We calculated the density, band gap and volume per atom of 11 crystals that contain strontium with PBE+D3(BJ), using CP2K. The results are collected in the table. We did not compute the mean atomic mass. It was obtained from the chemical formula.

| crystal | structure | density (g/cm³) | mean atomic mass (u) | band gap (eV) | volume per atom (Å³) |
|---|---|---|---|---|---|
| SrSn3 | Cu3Au type | 6.50 | 111 | 0.0 | 28.349 |
| SrZn2Sb2 | P-3m1 | 5.72 | 92 | 0.0 | 26.807 |
| SrZn2As2 | P-3m1 | 5.55 | 74 | 0.3 | 22.034 |
| SrCa3Zn2As4 | Amm2 | 3.75 | 64 | 0.2 | 28.245 |
| SrAl2B2Se7 | R32 | 3.20 | 60 | 1.8 | 30.993 |
| Sr2SCl2 | Ibam | 2.88 | 56 | 2.9 | 32.132 |
| Sr2Al5Ga3 | P2 | 4.06 | 52 | 0.0 | 21.240 |
| BaSrMgTeO6 | F-43m | 5.87 | 47 | 1.6 | 13.365 |
| BaSrGe2O6 | P4/mmm | 6.42 | 47 | 0.0 | 12.054 |
| Sr2CaMgF8 | I4/mmm | 3.76 | 33 | 6.2 | 14.397 |
| BaSrO20 | P422 | 2.99 | 25 | 0.0 | 13.758 |

Sr2SCl2 came out with the largest volume per atom, 32.132 Å³, while BaSrGe2O6 had the smallest volume per atom, 12.054 Å³. As a tendency, a larger volume per atom went with a higher mean atomic mass in this table. Comparing Sr2SCl2 with SrZn2Sb2 gave an exception. Sr2SCl2 had a larger volume per atom, 32.132 Å³ against 26.807 Å³, and still a mean atomic mass that was lower, 56 u against 92 u.